**Table of volume per atom and density of states near the Fermi level for crystals of three elements**

For 11 crystals of three elements, the volume per atom and density of states near the Fermi level were computed with optB86b-vdW using VASP 6.6.1, and the results are collected in the following table.

| crystal | structure | volume per atom (Å³) | DOS within 0.2 eV of the Fermi level (states/eV per atom) |
|---|---|---|---|
| Ti2TaC3 | P-3m1 | 10.46 | 0.263 |
| ZrTi2N3 | I4/mmm | 10.46 | 0.393 |
| SrGeO3 | cubic perovskite | 11.39 | 0.088 |
| GaNi5As | P4/mmm | 12.09 | 0.234 |
| Ru3SnC | Pm-3m | 13.52 | 0.326 |
| CoRuSi4 | R-3m | 13.87 | 0.323 |
| ReAsF | P-6m2 | 14.85 | 0.742 |
| TaWMo2 | P2/m | 16.16 | 0.413 |
| NbWS4 | P-6m2 | 18.66 | 0.431 |
| SrGa2Ag3 | P6/mmm | 20.78 | 0.486 |
| Y3Mg2Zn | P-3m1 | 25.10 | 1.183 |

In general, the density of states near the Fermi level is higher where the volume per atom is larger. A counterexample is GaNi5As, whose volume per atom (12.09 Å³) is larger than that of ZrTi2N3 (10.46 Å³) but whose density of states near the Fermi level (0.234 states/eV per atom) is lower than the value for ZrTi2N3 (0.393 states/eV per atom).